# Ionisation energy and band gap of films that contain oxygen

The table below lists the ionisation energy and band gap of 6 films that contain oxygen, which I calculated with HSEsol+SOC in the unnamed plane-wave code. All structures used here had already been relaxed with PBEsol.

```
crystal                                film  ionisation energy (eV)  band gap (eV)
La2MgHfSO5(11-20)    11 Å, S at the surface                    7.73           4.14
ZrGe2O6(10-11)       12 Å, O at the surface                    8.32           4.89
Zr2Ge4SO11(10-11)    12 Å, S at the surface                    7.25           3.77
Zr2Ge4SeO11(10-11)  12 Å, Se at the surface                    6.84           3.44
La2MgHfSeO5(11-20)  11 Å, Se at the surface                    7.51           3.64
La2MgHfO6(11-20)     11 Å, O at the surface                    6.79           5.19
```

Within this table, the band gap does not follow the ionisation energy in either direction. Zr2Ge4SeO11(10-11) and La2MgHfO6(11-20) differ little in ionisation energy (6.84 eV versus 6.79 eV) and clearly in band gap (3.44 eV versus 5.19 eV). I find the largest band gap for La2MgHfO6(11-20), 5.19 eV, and the smallest band gap for Zr2Ge4SeO11(10-11), 3.44 eV.